### Calculated mean nearest-neighbour distance and density of crystals that contain antimony

The table lists the mean nearest-neighbour distance and density of 11 crystals that contain antimony, calculated with PBE in VASP. The mean atomic mass is not a calculated result but follows from the chemical formula.

| crystal | mean nearest-neighbour distance (Å) | density (g/cm³) | mean atomic mass (u) |
|---|---|---|---|
| NaSbSe2 (P2/c) | 2.7283 | 4.471 | 75.67 |
| AuPdSb8 (C222) | 2.8194 | 7.979 | 127.75 |
| AlGa4Sb5 (Imm2) | 2.6921 | 5.047 | 91.47 |
| Al2GaInSb4 (I-42m) | 2.7135 | 4.770 | 90.69 |
| In5SbAs4 (R3m) | 2.6942 | 5.335 | 99.55 |
| GaB2Sb2As (P3m1) | 2.2688 | 5.601 | 68.30 |
| Ca2In2SbAs (P4mm) | 2.8782 | 4.679 | 84.41 |
| ScSbTe3 (Immm) | 2.9607 | 5.846 | 109.90 |
| ZnSnSb2 (I-42d) | 2.7249 | 5.427 | 106.90 |
| GeBiSbSe4 (I-4m2) | 2.8640 | 6.227 | 102.75 |
| Ga3InSb2P2 (Pm) | 2.5067 | 4.927 | 78.68 |

The highest density in the table belongs to AuPdSb8 (7.979 g/cm³), the lowest density to NaSbSe2 (4.471 g/cm³). A higher mean atomic mass mostly goes with a higher density, though not in every case. Compared with GaB2Sb2As, Al2GaInSb4 has a higher mean atomic mass (90.69 u versus 68.30 u) and yet a lower density (4.770 g/cm³ versus 5.601 g/cm³). Density is mean atomic mass over volume per atom, so the heavier atoms of Al2GaInSb4 are more than offset by their larger volume per atom (31.571 Å³ against 20.250 Å³). For this reason Al2GaInSb4 is less dense than GaB2Sb2As.